For 10 crystals that contain hafnium, the table gives volume per atom, band gap and effective electron mass as calculated with WC in SIESTA.

| crystal | structure | volume per atom (Å³) | band gap (eV) | electron mass (mₑ) |
|---|---|---|---|---|
| Ba4HfSnO8 | C2/m | 16.4 | 3.1 | 0.458 |
| SrHfO3 | R3m | 13.8 | 3.7 | 0.457 |
| HfZnO3 | R-3 | 11.4 | 4.1 | 0.389 |
| Hf2SiGeO8 | I-4 | 10.0 | 4.3 | 1.127 |
| NaHf2BiO6 | P4/mmm | 13.5 | 1.9 | 0.418 |
| Ba2SrHfTi2O9 | P3m1 | 12.9 | 2.1 | 0.590 |
| Hf3Si3N8 | Pm | 13.4 | 2.2 | 0.651 |
| Sr2ZrHfO6 | Fm-3m | 14.0 | 3.4 | 0.469 |
| ZrHf3Se8 | P1 | 22.2 | 0.6 | 0.588 |
| SrHfO3 | Imma | 13.5 | 3.9 | 0.555 |

The volume per atom does not follow the effective electron mass in any clear way across these crystals. Usually the band gaps from WC fall below the measured ones.